Below you will find minimum optical phonon frequency, mean nearest-neighbour distance and lattice parameter c of 19 crystals of the WC type. The numbers come from PET-MAD-S 1.6 calculations run in UPET 0.3.1.

| crystal | min. optical phonon at Γ (cm⁻¹) | mean nearest-neighbour distance (Å) | c (Å) |
|---|---|---|---|
| YZr | 95 | 3.3353 | 5.3662 |
| CdPb | 30 | 3.3285 | 5.3361 |
| ZrHf | 88 | 3.1663 | 5.1241 |
| LiAl | 204 | 2.8258 | 4.5996 |
| InAg | 70 | 2.9479 | 4.5636 |
| GaAg | 60 | 2.8408 | 4.5435 |
| AlAg | 116 | 2.8011 | 4.4706 |
| MgZn | 141 | 2.8425 | 4.4602 |
| AgSb | 54 | 2.9810 | 4.4352 |
| CuIr | 112 | 2.6305 | 4.2592 |
| AlCu | 182 | 2.5712 | 4.0358 |
| MoSb | 225 | 2.7338 | 3.6472 |
| NbN | 499 | 2.2373 | 2.8846 |
| WN | 398 | 2.1872 | 2.8837 |
| TaN | 497 | 2.2223 | 2.8699 |
| WC | 573 | 2.2086 | 2.8543 |
| NbC | 439 | 2.2753 | 2.8418 |
| VN | 576 | 2.0576 | 2.6396 |
| CrN | 388 | 2.0202 | 2.5865 |

YZr comes out on top for mean nearest-neighbour distance with 3.3353 Å, while CrN sits at the bottom with 2.0202 Å. In most cases a larger lattice parameter c goes along with a larger mean nearest-neighbour distance.

LiAl and AgSb are a case where it does not hold. LiAl has 4.5996 Å for lattice parameter c and AgSb has 4.4352 Å, yet the mean nearest-neighbour distance of LiAl is smaller, at 2.8258 Å against 2.9810 Å. Moving down the group along VN 2.0576 Å, NbN 2.2373 Å, TaN 2.2223 Å gives no steady trend in the mean nearest-neighbour distance.